**Computed Fermi velocity and density of states near the Fermi level of crystals of space group P-3m1 that contain arsenic**

Calculated values of Fermi velocity and density of states near the Fermi level follow for 9 crystals of space group P-3m1 that contain arsenic. Method: PBE. Program: GPAW. The calculations do not give the mean atomic mass. The formula fixes it.

\begin{tabular}{lrrr}
\hline
crystal & mean Fermi velocity (×10⁵ m/s) & DOS within 0.2 eV of the Fermi level (states/eV per atom) & mean atomic mass (u) \\
\hline
VCrAs2 & 2.671 & 0.663 & 63.20 \\
VMnAs2 & 2.605 & 0.742 & 63.93 \\
MnCrAs2 & 3.598 & 0.631 & 64.19 \\
CrFeAs2 & 3.487 & 0.639 & 64.42 \\
VMoAs2 & 3.145 & 0.600 & 74.18 \\
CoAgAs2 & 3.886 & 0.691 & 79.16 \\
VWAs2 & 3.508 & 0.583 & 96.16 \\
CoAuAs2 & 3.939 & 0.717 & 101.44 \\
PtAs2 & 9.839 & 0.458 & 114.97 \\
\hline
\end{tabular}

The Fermi velocity of PtAs2 is the highest in the set (9.839 ×10⁵ m/s). The Fermi velocity of VMnAs2 is the lowest (2.605 ×10⁵ m/s). Crystals with a higher mean atomic mass mostly have a higher Fermi velocity as well. The trend fails for VMoAs2 and MnCrAs2. Of the two, VMoAs2 has the higher mean atomic mass, at 74.18 u against 64.19 u. Yet its Fermi velocity of 3.145 ×10⁵ m/s is lower than the 3.598 ×10⁵ m/s of MnCrAs2. The series VCrAs2 2.671 ×10⁵ m/s, VMoAs2 3.145 ×10⁵ m/s, VWAs2 3.508 ×10⁵ m/s replaces one element by the next one down its group. Each step raises the Fermi velocity.